### Calculated density, volume per atom, elastic constant C13 and formation energy of crystals of space group I4/mmm

Calculated values of density, volume per atom, elastic constant C13 and formation energy are given for 6 crystals of space group I4/mmm. All calculations were carried out in UPET 0.3.1 at the PET-OMAD-S level.

| crystal | density (g/cm³) | volume per atom (Å³) | C13 (GPa) | formation energy (eV/atom) |
|---|---|---|---|---|
| Ta3Pt4 | 19.4 | 16.21 | 164.03 | -0.6769 |
| TaPd2 | 14.1 | 15.49 | 143.59 | -0.4764 |
| BaHg2As2 | 8.9 | 25.64 | 44.24 | -0.4367 |
| Zr4Sb4C | 5.3 | 29.87 | 58.61 | -0.0124 |
| W2Mo | 16.5 | 15.58 | 206.29 | -0.0043 |
| Zr4Bi4C | 7.1 | 31.47 | 51.33 | 0.2220 |

Of the crystals listed, W2Mo has the highest elastic constant C13, 206.29 GPa, and BaHg2As2 has the lowest elastic constant C13, 44.24 GPa. A broad positive relation between density and elastic constant C13 is observed: a higher density mostly goes with a higher elastic constant C13. This does not hold for BaHg2As2 compared with Zr4Sb4C. With a higher density, 8.9 g/cm³ versus 5.3 g/cm³, BaHg2As2 nonetheless has a lower elastic constant C13, 44.24 GPa versus 58.61 GPa.